Here are 12 point defects in crystals that contain arsenic with their outward shift of the neighbours, maximum shift of a host atom and defect formation energy, all calculated with MACE-MPA-0+D3(BJ) in MACE 0.3.16.

| crystal | crystal structure | defect | mean outward shift of neighbours (Å) | max. shift of a host atom (Å) | defect formation energy (eV) |
|---|---|---|---|---|---|
| GaInSbAs | R3m | Ga-on-In antisite, cell of 28 atoms | -0.13 | 0.15 | -0.10 |
| GaInAs2 | P-4m2 | In-on-Ga antisite, cell of 32 atoms | 0.14 | 0.14 | 0.23 |
| Ga2In3Sb2As3 | R3m | In vacancy (next to 1 As and 3 Sb), cell of 29 atoms | -0.52 | 0.56 | 0.69 |
| GaAs | zinc blende | Ga-on-As antisite, cell of 32 atoms | -0.02 | 0.02 | 0.72 |
| Al3BAs2P2 | P3m1 | As-on-Al antisite (next to 4 As), cell of 32 atoms | 0.05 | 0.09 | 1.23 |
| Al2In2BAs5 | Cm | As-on-Al antisite (site 2 of 2), cell of 30 atoms | 0.08 | 0.20 | 1.61 |
| Al2GaAsP2 | P3m1 | Ga-on-As antisite, cell of 24 atoms | 0.01 | 0.08 | 1.72 |
| GaIn4As5 | R3m | In vacancy (site 2 of 4), cell of 29 atoms | -0.40 | 0.43 | 2.31 |
| GaAlAs2 | P-4m2 | Al vacancy, cell of 31 atoms | -0.28 | 0.28 | 2.99 |
| Al3Ga3SbAs5 | P3m1 | Ga vacancy (site 3 of 3), cell of 35 atoms | -0.25 | 0.33 | 3.18 |
| TaNbAsP | Cm | As-on-Nb antisite (next to 2 As and 4 P), cell of 36 atoms | 0.01 | 0.08 | 3.34 |
| Al5AsP4 | R3m | Al vacancy (site 3 of 5), cell of 29 atoms | -0.31 | 0.74 | 3.97 |

As a rule, though not a strict one, a crystal with a larger outward shift of the neighbours has a smaller maximum shift of a host atom. The In-on-Ga antisite in GaInAs2 and the Ga-on-As antisite in GaAs go against this: the In-on-Ga antisite in GaInAs2 has the larger outward shift of the neighbours (0.14 Å against -0.02 Å), yet its maximum shift of a host atom is larger, 0.14 Å against 0.02 Å. The In vacancy in Ga2In3Sb2As3 has the smallest outward shift of the neighbours, -0.52 Å, and the In-on-Ga antisite in GaInAs2 the largest, 0.14 Å. Averaged over the crystals that contain antimony, 3 in all, the outward shift of the neighbours is -0.30 Å. For the rest it is -0.08 Å. The defects are neutral, and their energies refer to atoms exchanged with the pure elements.